**The density and volume per atom of crystals that contain selenium**

In this example, Quantum ESPRESSO 7.5 and PBEsol were used to calculate the density and volume per atom for 12 crystals that contain selenium, and the results are collected in the table below. Only the mean atomic mass is not calculated here. It is simply derived from the formula of each crystal.

```
crystal             mean atomic mass (u)  density (g/cm³)  volume per atom (Å³)
FeNi2Se4 (spinel)                   69.9             6.97                16.644
Cd3SeS2 (P3m1)                      80.1             5.13                25.929
BaSe2 (I4/mmm)                      98.4             5.12                31.899
V2CoSe4 (C2/m)                      68.1             7.07                15.991
Rb5NaSe3 (P-62m)                    76.4             3.19                39.808
Ca5Se4O (I4/mmm)                    53.2             3.80                23.254
Cd4Hg2SeS5 (P3m1)                   90.8             5.90                25.575
SnPb2Se3 (I4/mmm)                  128.3             7.72                27.598
Sc2GeTe3Se (Imm2)                   89.2             5.52                26.809
ZnHg3Se4 (P3m1)                    122.9             7.49                27.227
Zr2SeN2 (P6_3/mmc)                  57.9             6.44                14.937
ZnGa2Se4 (I-4)                      74.4             5.26                23.470
```

A quick scan shows that the volume per atom ranges from 14.937 Å³ for Zr2SeN2 up to 39.808 Å³ for Rb5NaSe3. Next, compare volume per atom and mean atomic mass. In this table, a larger volume per atom usually goes along with a higher mean atomic mass.

Looking closely, Rb5NaSe3 and Cd4Hg2SeS5 do not fit the pattern. The volume per atom is 39.808 Å³ for Rb5NaSe3 and 25.575 Å³ for Cd4Hg2SeS5, while the mean atomic mass is 76.4 u for Rb5NaSe3 and 90.8 u for Cd4Hg2SeS5, so the mean atomic mass of Rb5NaSe3 is lower. Two crystals, Sc2GeTe3Se and ZnHg3Se4, have nearly equal volume per atom (26.809 Å³, 27.227 Å³). Their mean atomic mass, on the other hand, is clearly different: 89.2 u compared with 122.9 u.